# Computed density, Drude plasma energy and mean nearest-neighbour distance of crystals of space group Cmcm

For this part of the report, 10 crystals of space group Cmcm were calculated with PBEsol in the unnamed code, and their density, Drude plasma energy and mean nearest-neighbour distance are given in the table.

| crystal | density (g/cm³) | Drude plasma energy (eV) | mean nearest-neighbour distance (Å) |
|---|---|---|---|
| KSn | 3.29 | 2.510 | 3.2580 |
| BaGe | 5.52 | 2.061 | 3.0026 |
| TaB | 14.34 | 5.153 | 2.1345 |
| BaSn | 5.58 | 1.809 | 3.2718 |
| NbB | 7.67 | 4.918 | 2.1361 |
| VB | 5.79 | 4.173 | 1.9979 |
| In | 7.40 | 10.167 | 3.2518 |
| HfB | 12.40 | 4.940 | 2.1961 |
| LaGa | 6.54 | 2.590 | 2.8783 |
| InAg2 | 10.00 | 7.870 | 2.9023 |

When the crystals were compared, those with a higher density mostly also had a higher Drude plasma energy. An exception to this was HfB: its density (12.40 g/cm³) was higher than that of In (7.40 g/cm³), but its Drude plasma energy (4.940 eV) was lower than that of In (10.167 eV). Of all the crystals in the table, In had the highest Drude plasma energy (10.167 eV), and BaSn had the lowest Drude plasma energy (1.809 eV). The series VB 4.173 eV, NbB 4.918 eV, TaB 5.153 eV replaced one element by the member below it in the same group, and each replacement raised the Drude plasma energy.